## Mean nearest-neighbour distance and effective hole mass of crystals that contain arsenic

The following table collects mean nearest-neighbour distance and effective hole mass for 10 crystals that contain arsenic. These are calculated values, obtained with r2SCAN using VASP 6.6.1. We should keep in mind that the mean atomic mass is taken from the formula. It is not a calculated result.

| crystal | structure | mean atomic mass (u) | mean nearest-neighbour distance (Å) | hole mass (mₑ) |
|---|---|---|---|---|
| Rb4ZnAsP | R3m | 73.3 | 2.9535 | 2.0 |
| TaNbAs2O10 | Pm | 41.7 | 1.8280 | 1.8 |
| RbCa2AsSe | I-4m2 | 63.9 | 2.9248 | 1.4 |
| Al3InAs2P2 | Pmm2 | 50.9 | 2.4271 | 0.3 |
| Al4SbAsP2 | P-42m | 45.8 | 2.4405 | 0.3 |
| Be2SiGeAsP3 | P1 | 35.8 | 2.2105 | 0.3 |
| B3As2N | Imm2 | 32.7 | 1.7627 | 0.2 |
| AlGa2As2P | I-4m2 | 57.9 | 2.4145 | 0.2 |
| Ga2In2AsP3 | Amm2 | 67.1 | 2.4379 | 0.2 |
| In3AsP2 | Pmm2 | 80.2 | 2.5728 | 0.1 |

The mean nearest-neighbour distance of Rb4ZnAsP, 2.9535 Å, is the largest in the table, while that of B3As2N, 1.7627 Å, is the smallest. If we compare the mean atomic mass with the mean nearest-neighbour distance, we see a general tendency for a higher mean atomic mass to come with a larger mean nearest-neighbour distance. We should not read too much into this tendency. For AlGa2As2P the mean atomic mass is 57.9 u and for Al4SbAsP2 it is 45.8 u, so AlGa2As2P has the higher mean atomic mass. Its mean nearest-neighbour distance, however, is smaller, at 2.4145 Å against 2.4405 Å.